**Maximum atomic spin moment and density of states near the Fermi level across point defects in crystals that contain iron**

Below are 13 point defects in crystals that contain iron. The maximum atomic spin moment and density of states near the Fermi level shown for them are PBEsol results from the unnamed code.

| crystal | crystal structure | defect | max. spin moment of an atom (μB) | DOS within 0.4 eV of the Fermi level (states/eV per atom) |
|---|---|---|---|---|
| FeCo2Si | Heusler | Pt-doped, cell of 32 atoms | 2.719 | 1.1 |
| TiFe2Sn | Heusler | 12.5% Co | 0.720 | 0.5 |
| ThFe2Si2 | I4/mmm | Fe-on-Th antisite, cell of 25 atoms | 2.920 | 0.8 |
| ZrFe2 | cubic Laves | Zr-on-Fe antisite, cell of 24 atoms | 1.592 | 1.0 |
| Fe2O3 | R-3c | P-doped, cell of 40 atoms | 1.295 | 0.8 |
| SrLaFe2O6 | R32 | B interstitial, cell of 41 atoms | 2.873 | 0.4 |
| Fe5Co2Ni2Pt | P4mm | 10% Au | 2.851 | 0.9 |
| Ba3FeBi2O9 | P-3m1 | O interstitial, cell of 31 atoms | 2.472 | 0.2 |
| LuFe2 | cubic Laves | Lu-on-Fe antisite, cell of 24 atoms | 1.662 | 0.9 |
| ZrHfFe4 | P-6m2 | Zr vacancy, cell of 35 atoms | 1.738 | 1.0 |
| Fe4Ni7Pt5 | Cmm2 | 10% Ir | 3.032 | 1.0 |
| Fe6CoPt | R-3m | Fe-on-Pt antisite, cell of 32 atoms | 2.737 | 0.8 |
| Fe | bcc | N interstitial, cell of 33 atoms | 2.254 | 0.9 |

For these crystals, the maximum atomic spin moment and the density of states near the Fermi level show no clear link. Take the B interstitial in SrLaFe2O6 and Fe5Co2Ni2Pt with 10% Au. The maximum atomic spin moment barely differs, 2.873 μB versus 2.851 μB. The density of states near the Fermi level does differ, 0.4 states/eV per atom versus 0.9 states/eV per atom. 3 of the crystals contain platinum. Their average maximum atomic spin moment comes to 2.873 μB. The other crystals average 2.025 μB.